**Computed values of maximum atomic spin moment, formation energy and degree of spin polarisation near the Fermi level for crystals of space group P-3m1**

This table holds calculated maximum atomic spin moment, formation energy and degree of spin polarisation near the Fermi level for 8 crystals of space group P-3m1. I ran the calculations in Quantum ESPRESSO at the PBE level. The mean atomic mass in the table is not a calculated result. It follows from the formula.

| crystal | max. spin moment of an atom (μB) | mean atomic mass (u) | formation energy (eV/atom) | degree of spin polarisation (%) |
|---|---|---|---|---|
| TaCrN2 | 1.4 | 65.2 | -0.657 | 9.3 |
| MnNi2O3 | 3.8 | 36.7 | -0.742 | 6.5 |
| TiCrS2 | 3.0 | 41.0 | -1.000 | 10.7 |
| Ti2CrCN2 | 2.1 | 31.3 | -1.045 | 11.4 |
| K2MnAuCl6 | 3.9 | 54.3 | -1.176 | 74.0 |
| Rb2MnAuCl6 | 4.0 | 63.6 | -1.204 | 75.4 |
| Cs2MnAuCl6 | 4.0 | 73.0 | -1.241 | 79.5 |
| YScTi2O6 | 0.3 | 32.6 | -3.164 | 58.0 |

The degree of spin polarisation near the Fermi level ranges from 6.5 % for MnNi2O3 to 79.5 % for Cs2MnAuCl6. In most pairs of crystals, the one with the higher degree of spin polarisation near the Fermi level has the lower formation energy. I note Rb2MnAuCl6 and YScTi2O6 as one departure from the rule. The degree of spin polarisation near the Fermi level of Rb2MnAuCl6 (75.4 %) is higher than that of YScTi2O6 (58.0 %), and still its formation energy, -1.204 eV/atom, is higher than -3.164 eV/atom. One element changes down its group in K2MnAuCl6 74.0 %, Rb2MnAuCl6 75.4 %, Cs2MnAuCl6 79.5 %, and each time the degree of spin polarisation near the Fermi level goes up.